The density and volume per atom shown here for 12 crystals that contain molybdenum come from PBE calculations run in the unnamed plane-wave code.

```
crystal     structure  density (g/cm³)  volume per atom (Å³)
Na3Mo           Im-3m              2.1                 32.85
HfMoTe6          P312              7.3                 29.66
MoSn      zinc blende              6.1                 29.31
Cu5Mo          P4/mmm              5.1                 22.40
W2Mo             Ccce             13.5                 18.95
Ta3Mo            C2/m             15.1                 17.53
MoGe        rock salt              8.2                 17.00
WMo4             I4/m             11.9                 15.86
MoP            P4/mmm              6.7                 15.73
TiMo3Si8         Cmmm              5.6                 13.73
MoH5             P4mm              2.9                  9.80
MoH8           P6/mmm              2.9                  6.73
```

For this set, the volume per atom and the density look largely unrelated. Density is the mean atomic mass divided by the volume per atom. With the mass in u and the volume in Å³, multiplying by 1.6605 gives g/cm³. Na3Mo comes out on top for volume per atom with 32.85 Å³, while MoH8 sits at the bottom with 6.73 Å³.